Let me start with what is in the table: 7 films with (100) faces and their density of states near the Fermi level and work function, each value from a SIESTA calculation with WC. For the structures, we used ones already relaxed with PBE, a separate method from the one used here.

```json
[
  {"crystal": "TiNi4W(100)", "crystal structure": "C2/m", "film": "3.9 Å", "DOS within 0.2 eV of the Fermi level (states/eV per atom)": 1.4, "work function (eV)": 4.33},
  {"crystal": "Pt2Si(100)", "crystal structure": "I4/mmm", "film": "7.9 Å", "DOS within 0.2 eV of the Fermi level (states/eV per atom)": 0.5, "work function (eV)": 5.22},
  {"crystal": "FeCoB2(100)", "crystal structure": "Pmn2_1", "film": "6.0 Å", "DOS within 0.2 eV of the Fermi level (states/eV per atom)": 0.7, "work function (eV)": 4.94},
  {"crystal": "Al4CuRu(100)", "crystal structure": "P4/nmm", "film": "8.3 Å", "DOS within 0.2 eV of the Fermi level (states/eV per atom)": 0.4, "work function (eV)": 4.03},
  {"crystal": "LaPd2As2(100)", "crystal structure": "I4/mmm", "film": "6.5 Å", "DOS within 0.2 eV of the Fermi level (states/eV per atom)": 0.5, "work function (eV)": 3.84},
  {"crystal": "WSiGe(100)", "crystal structure": "I4mm", "film": "4.9 Å", "DOS within 0.2 eV of the Fermi level (states/eV per atom)": 0.5, "work function (eV)": 4.71},
  {"crystal": "NbMo2(100)", "crystal structure": "Fmmm", "film": "8.0 Å", "DOS within 0.2 eV of the Fermi level (states/eV per atom)": 1.1, "work function (eV)": 3.47}
]
```

Nothing in the table has a density of states near the Fermi level above that of TiNi4W(100), 1.4 states/eV per atom, or below that of Al4CuRu(100), 0.4 states/eV per atom. Here the density of states near the Fermi level doesn't say much about the work function, and the two don't line up in any clear way.